## Change in volume per atom, substitution energy, distance to the site's neighbours and density of states near the Fermi level of silicon-doped crystals

The following table reports the change in volume per atom, substitution energy, distance to the site's neighbours and density of states near the Fermi level of 17 silicon-doped crystals. All values were computed at the r2SCAN level with the unnamed plane-wave code.

| crystal | crystal structure | defect | change in volume (%) | substitution energy (eV) | mean distance to neighbours (Å) | DOS within 0.4 eV of the Fermi level (states/eV per atom) |
|---|---|---|---|---|---|---|
| Cr23C6 | Fm-3m | Si-doped, cell of 29 atoms | 3.77 | 1.851 | 2.2582 | 0.8 |
| Ti4Co7Ge6 | Im-3m | Si-doped, cell of 34 atoms | -0.50 | -0.677 | 2.3004 | 0.7 |
| TaCr3CN3 | P3m1 | Si-doped, cell of 32 atoms | 3.41 | 2.857 | 2.3176 | 0.5 |
| Ta2GaC | P6_3/mmc | Si-doped, cell of 32 atoms | 3.10 | 4.076 | 2.3457 | 0.4 |
| MgGa3Ni4 | R-3m | Si-doped, cell of 32 atoms | -0.37 | -0.239 | 2.3739 | 0.4 |
| Nb5C2N3 | P-6m2 | Si-doped, cell of 40 atoms | 2.53 | 3.304 | 2.3954 | 0.4 |
| Ga5Pd | I4/mcm | Si-doped, cell of 24 atoms | -0.44 | 0.757 | 2.4287 | 0.2 |
| Mo2C | P-31m | Si-doped, cell of 27 atoms | 3.34 | 2.735 | 2.4360 | 0.6 |
| Al3Cu2 | P-3m1 | Si-doped, cell of 30 atoms | -0.26 | 1.054 | 2.4570 | 0.2 |
| TiAlCo2 | Heusler | Si-doped, cell of 32 atoms | -0.53 | -0.454 | 2.4704 | 0.3 |
| AlRu | CsCl type | Si-doped, cell of 32 atoms | -0.56 | -0.388 | 2.5259 | 0.7 |
| AlAs | NiAs type | Si-doped, cell of 36 atoms | -0.17 | 1.221 | 2.6021 | 0.2 |
| AlGaInBSb4 | Cm | Si-doped, cell of 32 atoms | 0.06 | 1.218 | 2.6640 | 0.1 |
| Al5Mo | R-3c | Si-doped, cell of 48 atoms | -0.41 | 0.748 | 2.7588 | 0.3 |
| Mn3Al10 | P6_3/mmc | Si-doped, cell of 26 atoms | -0.50 | 0.559 | 2.8063 | 0.4 |
| Ti6AlInC2 | P4/mmm | Si-doped, cell of 40 atoms | -0.60 | -0.109 | 2.8693 | 0.7 |
| La4BiSb | I4mm | Si-doped, cell of 30 atoms | -0.83 | 1.557 | 3.2874 | 1.1 |

For most of the crystals, a higher substitution energy goes together with a larger change in volume per atom. Not all crystals follow this pattern. The substitution energy is higher for Si-doped La4BiSb (1.557 eV) than for Si-doped MgGa3Ni4 (-0.239 eV), whereas the change in volume per atom of Si-doped La4BiSb (-0.83 %) is smaller than that of Si-doped MgGa3Ni4 (-0.37 %). The substitution energy is highest for Si-doped Ta2GaC (4.076 eV) and lowest for Si-doped Ti4Co7Ge6 (-0.677 eV).